### Computed minimum optical phonon frequency, elastic constant C13 and density for crystals that contain nitrogen

This entry records the minimum optical phonon frequency, elastic constant C13 and density of 12 crystals that contain nitrogen. The values came from PBEsol calculations run in the unnamed code.

```
crystal	min. optical phonon at Γ (cm⁻¹)	C13 (GPa)	density (g/cm³)
Hf2VCN2 (P3m1)	102	176.3	11.61
ZrNb2VN4 (P3m1)	112	170.1	7.78
ZrTaNb2N4 (P-6m2)	102	167.4	9.95
ZnWN2 (P6_3/mmc)	50	137.9	11.82
Ti2VC2N (I4mm)	239	137.6	5.50
Hf2TaWN2 (P4mm)	70	126.5	14.83
Ti2NbN3 (I4/mmm)	167	122.4	6.55
Y3ScAl4In4N12 (P3m1)	108	98.7	6.30
ZnSiN2 (R3m)	164	95.8	4.84
Al2GaIn2N5 (R3m)	60	89.4	5.58
ZrSi2N3 (P-3m1)	115	89.1	5.67
MgSnN2 (P3m1)	126	70.9	5.06
```

A higher elastic constant C13 tended to go with a higher density in this table. Against this tendency, the density of ZrNb2VN4 (7.78 g/cm³) was lower than that of Hf2TaWN2 (14.83 g/cm³), even though ZrNb2VN4 had the higher elastic constant C13 (170.1 GPa against 126.5 GPa). Hf2VCN2 came out with the highest elastic constant C13 (176.3 GPa), while MgSnN2 had the lowest elastic constant C13 (70.9 GPa). The 3 crystals that contain vanadium had a mean elastic constant C13 of 161.3 GPa. The others had a mean of 110.9 GPa. Although the elastic constant C13 was almost equal for ZnWN2 and Ti2VC2N (137.9 GPa, 137.6 GPa), the density was 11.82 g/cm³ for ZnWN2 and 5.50 g/cm³ for Ti2VC2N.